**Computed minimum optical phonon frequency and elastic constant C13 for a set of crystals of space group I-42d that contain nitrogen**

This section turns to 12 crystals of space group I-42d that contain nitrogen, whose minimum optical phonon frequency and elastic constant C13 were computed with PBEsol as implemented in Quantum ESPRESSO 7.5 and are listed in the table that follows.

```
crystal  min. optical phonon at Γ (cm⁻¹)  C13 (GPa)
LiPN2                              315.7      117.1
MgSiN2                             290.0      155.2
MgTiN2                             261.4      127.1
BeGeN2                             256.4      140.0
MgGeN2                             248.7      135.3
GaAlN2                             212.9      153.5
InBN2                              179.9      184.2
ZnGeN2                             165.6      147.0
NaPN2                              150.3       99.8
GaInN2                             137.1      132.9
TiCdN2                             103.0      131.0
CuSbN2                              70.7      126.7
```

Within this set, InBN2 has the highest elastic constant C13, at 184.2 GPa, whereas NaPN2 has the lowest elastic constant C13, at 99.8 GPa. The elastic constant C13 offers little guidance as to the minimum optical phonon frequency here, since the two show no clear connection across the table. A close match in elastic constant C13 does not guarantee a similar minimum optical phonon frequency: MgGeN2 and GaInN2, with 135.3 GPa and 132.9 GPa, have a minimum optical phonon frequency of 248.7 cm⁻¹ and 137.1 cm⁻¹ respectively.